Using SevenNet-0+D3(BJ) as implemented in SevenNet, we computed the density and volume per atom of 9 crystals that contain oxygen, and the table shows them side by side. The mean atomic mass column is read off the formula, not computed in the runs.

| crystal | structure | mean atomic mass (u) | density (g/cm³) | volume per atom (Å³) |
|---|---|---|---|---|
| Ba2YNbO6 | Fm-3m | 55 | 5.942 | 15.4 |
| Bi3SbO7 | P-1 | 78 | 8.794 | 14.8 |
| Sr2ZrSnO6 | I4/m | 48 | 5.785 | 13.8 |
| NaLaZr2O6 | Pmma | 44 | 5.333 | 13.7 |
| Sr2ScTaO6 | C2/m | 50 | 6.255 | 13.2 |
| Sr2TiSnO6 | C2/m | 44 | 5.708 | 12.7 |
| ZrTiO4 | Pmma | 34 | 4.736 | 11.9 |
| YScAl2O6 | P2_1/c | 28 | 4.118 | 11.4 |
| Zr3HfO8 | Amm2 | 48 | 7.072 | 11.4 |

Sorting the table by mean atomic mass reveals a broad trend: crystals with a higher mean atomic mass mostly have a larger volume per atom too. Zr3HfO8 and NaLaZr2O6 do not fit the pattern. The mean atomic mass of Zr3HfO8, 48 u, is higher than that of NaLaZr2O6, 44 u, but its volume per atom is smaller: 11.4 Å³ versus 13.7 Å³.